Volume per atom and band gap across a set of crystals of three elements

The table gives calculated values of the volume per atom and band gap for 17 crystals of three elements. The calculations were done in GPAW with PW91.

```
crystal,volume per atom (Å³),band gap (eV)
SrTiO3 (cubic perovskite),12.2,1.84
Si4GeC3 (P-43m),12.9,0.00
TiZn2Ni (Heusler),13.5,0.00
TiAl2Co (Heusler),13.9,0.00
TiTa2Si6 (C222),14.6,0.00
LaYO3 (P3m1),15.2,4.05
CuAgPt (P3m1),15.2,0.00
NaAlO2 (Fd-3m),16.2,1.46
Cu2AgSn (F-43m),16.5,0.00
TiPtSi (half-Heusler),17.1,0.87
TaNbGe2 (Pmm2),17.2,0.00
Bi2TeO2 (I4/mmm),20.7,0.00
InBAs2 (P3m1),21.0,0.00
GaAlAs2 (R3m),23.7,0.66
Al2SbAs (Pmn2_1),26.6,0.97
GaInAs2 (P3m1),26.6,0.00
In4SbAs3 (P-43m),31.0,0.00
```

The band gap and the volume per atom do not seem to be related in any clear way for these crystals. Taking only the 5 crystals that contain arsenic, the mean volume per atom comes out as 25.8 Å³, compared with 15.4 Å³ for the remaining ones.